### Basal-plane lattice thermal conductivity at 300 K and mean nearest-neighbour distance across crystals of two elements

This entry covers 10 crystals of two elements. Their basal-plane lattice thermal conductivity at 300 K and mean nearest-neighbour distance come from PBEsol calculations run in the unnamed plane-wave code.

```
crystal          basal-plane lattice thermal conductivity at 300 K (W/(m K))  mean nearest-neighbour distance (Å)
Ge11Sn3 (R3m)                                                          19.27                                2.506
Ga2O3 (R3m)                                                             7.60                                1.945
MgO (R-3m)                                                             21.64                                2.107
Ge3Sn (P-3m1)                                                          20.06                                2.500
AlN (NiAs type)                                                        39.35                                2.038
Si7Ge (R3m)                                                            67.39                                2.356
La2O3 (R-3)                                                             5.99                                2.371
GeO2 (rutile)                                                          32.59                                1.884
Ga2O3 (R-3c)                                                           13.77                                1.931
SiGe3 (P-3m1)                                                          42.21                                2.406
```

- The basal-plane lattice thermal conductivity at 300 K ranges from 5.99 W/(m K) for La2O3 up to 67.39 W/(m K) for Si7Ge.
- The basal-plane lattice thermal conductivity at 300 K does not follow the mean nearest-neighbour distance in any clear way here.
- Although the mean nearest-neighbour distance is almost the same for Si7Ge and La2O3, at 2.356 Å and 2.371 Å, the basal-plane lattice thermal conductivity at 300 K differs clearly: 67.39 W/(m K) against 5.99 W/(m K).